## Table of films with (100) faces with band gap and electron affinity

Each row of the table is one of 9 films with (100) faces. The columns give the band gap and electron affinity. These are results of PBE calculations in VASP 6.6.1. The structures used here come from an earlier relaxation with r2SCAN.

| crystal | crystal structure | film | band gap (eV) | electron affinity (eV) |
|---|---|---|---|---|
| ZrO2(100) | P4_2/nmc | 3.6 Å | 3.56 | 2.562 |
| GaAlN2(100) | P-4m2 | 14.1 Å | 2.09 | 3.492 |
| KH2N(100) | P4_2/ncm | 12.4 Å | 2.04 | 1.446 |
| GeO2(100) | Pbcn | 8.6 Å | 1.95 | 6.421 |
| SnPb2Se3(100) | Immm | 4.3 Å | 1.38 | 3.302 |
| Si5Ge(100) | Imm2 | 7.8 Å, H-capped | 1.19 | 3.499 |
| MgHg2Te3(100) | I-4m2 | 6.9 Å | 1.04 | 4.020 |
| In3SbAsP(100) | Imm2 | 8.7 Å | 0.62 | 4.047 |
| PbSbS2Br(100) | C2/m | 6.8 Å | 0.37 | 4.758 |

- The largest band gap in the table belongs to ZrO2(100), at 3.56 eV. The smallest belongs to PbSbS2Br(100), at 0.37 eV.
- Compare the electron affinity with the band gap. Where the electron affinity is larger, the band gap tends to be smaller.
- Compare GeO2(100) with MgHg2Te3(100). GeO2(100) has an electron affinity of 6.421 eV, MgHg2Te3(100) one of 4.020 eV. Still, GeO2(100) has a larger band gap, with 1.95 eV against 1.04 eV.